**Table: maximum atomic spin moment and degree of spin polarisation near the Fermi level of crystals of space group P4/mmm**

Entries: 12 crystals of space group P4/mmm. Columns: maximum atomic spin moment and degree of spin polarisation near the Fermi level, as calculated with RPBE in VASP 6.6.1. Relaxation was done separately, with PBE, ahead of these calculations. Only the mean atomic mass is not computed here. It is derived from the formula.

```
crystal     max. spin moment of an atom (μB)  mean atomic mass (u)  degree of spin polarisation (%)
Ba2TiTaO6                               0.31                 59.95                             14.1
Ru6SiGe                                 0.33                 88.39                              7.8
Co6WMo                                  0.37                 79.17                             19.7
TaCo6Mo                                 0.37                 78.81                              2.8
NbCo6Mo                                 0.41                 67.81                              1.6
Co6SiGe                                 1.11                 56.79                             75.0
AlCo6Mo                                 1.24                 59.57                             46.4
Ba2VSbO6                                1.35                 54.34                             81.6
Zn2CoMo                                 1.55                 71.41                             51.1
Mn6SiGe                                 1.89                 53.79                             47.4
Fe6SiGe                                 2.19                 54.47                             58.9
MnCrTl2Cl6                              4.45                 72.84                             99.1
```

- Of all entries, MnCrTl2Cl6 has the largest maximum atomic spin moment at 4.45 μB, while Ba2TiTaO6 has the smallest at 0.31 μB.
- As a rule, though not without exceptions, a crystal with a higher degree of spin polarisation near the Fermi level also has a larger maximum atomic spin moment.
- Not every pair follows this. For Ba2TiTaO6 the degree of spin polarisation near the Fermi level is 14.1 %, for NbCo6Mo it is 1.6 %, yet the maximum atomic spin moment of Ba2TiTaO6, at 0.31 μB, is smaller than the 0.41 μB of NbCo6Mo.
- A further exception: Co6SiGe has the higher degree of spin polarisation near the Fermi level (75.0 % against 47.4 %), yet its maximum atomic spin moment is smaller than that of Mn6SiGe (1.11 μB against 1.89 μB).